Change in volume per atom and distance to the site's neighbours of point defects in crystals that contain gallium

Using GPAW with PBE+D3(BJ), the change in volume per atom and distance to the site's neighbours were calculated for 8 point defects in crystals that contain gallium, and the results are collected in the table below.

```
crystal   crystal structure                                                              defect  change in volume (%)  mean distance to neighbours (Å)
GaSe               P6_3/mmc                                           C-doped, cell of 32 atoms                −2.414                           2.1133
GaInAsN                Pmm2                       25% Si, −2% biaxial strain in the (100) plane                −2.576                           2.4229
GaInSeS                 R3m                                          Mg-doped, cell of 28 atoms                −0.994                           2.5538
Ga4TeSe3               P3m1                                          Sb-doped, cell of 48 atoms                 0.286                           2.6008
GaInSe2               P-6m2                                          Sn-doped, cell of 32 atoms                 1.275                           2.6719
Ga3InS4                P3m1                                          Cl-doped, cell of 32 atoms                 0.395                           2.7373
Ga7InSe8                 Pm                                                            12.5% Cl                −0.020                           2.7912
Ga4Te3S                P3m1  Pb-doped, −2% biaxial strain in the (0001) plane, cell of 32 atoms                 0.317                           2.8418
```

Crystals with a larger distance to the site's neighbours mostly have a larger change in volume per atom as well, although this is a tendency and not a strict rule. An exception is Ga7InSe8 with 12.5% Cl: its distance to the site's neighbours is larger than that of Sn-doped GaInSe2 (2.7912 Å against 2.6719 Å), yet its change in volume per atom is smaller (−0.020 % against 1.275 %). Among these crystals, the change in volume per atom is largest for Sn-doped GaInSe2 (1.275 %) and smallest for GaInAsN with 25% Si (−2.576 %).